### Crystals of space group Pbam that contain bismuth: formation energy and lattice parameter c

In the table, 8 crystals of space group Pbam that contain bismuth are given with their formation energy and lattice parameter c, which were obtained from PBE calculations in VASP.

| crystal | formation energy (eV/atom) | c (Å) |
|---|---|---|
| Ba3Mn4Bi6Sb2 | -0.149 | 4.122 |
| La2CoNiBi | -0.444 | 4.174 |
| Ca5V2Bi6 | -0.402 | 4.613 |
| Ho3Ni4Bi8 | -0.329 | 4.026 |
| Sm5Fe2Bi6 | -0.466 | 4.413 |
| Ca3Ni4Bi8 | -0.304 | 4.047 |
| Ca5Mn2Bi6 | -0.458 | 4.620 |
| Ca3Ni2Pd2Bi8 | -0.416 | 4.236 |

In general, the formation energy is lower where the lattice parameter c is larger. An exception is found for Ba3Mn4Bi6Sb2 and Ho3Ni4Bi8: the lattice parameter c of Ba3Mn4Bi6Sb2 is larger (4.122 Å against 4.026 Å), yet its formation energy is higher (-0.149 eV/atom against -0.329 eV/atom). A further exception is seen for Ca5V2Bi6 and La2CoNiBi, where Ca5V2Bi6 has the larger lattice parameter c (4.613 Å vs. 4.174 Å) while its formation energy, -0.402 eV/atom, is higher than that of La2CoNiBi, -0.444 eV/atom. For Ba3Mn4Bi6Sb2, a formation energy of -0.149 eV/atom is calculated, which is the highest in the table. The lowest formation energy is that of Sm5Fe2Bi6, -0.466 eV/atom. Not all of these crystals are necessarily possible to make. Calculations of this kind cannot show this, and some of the crystals exist only on paper.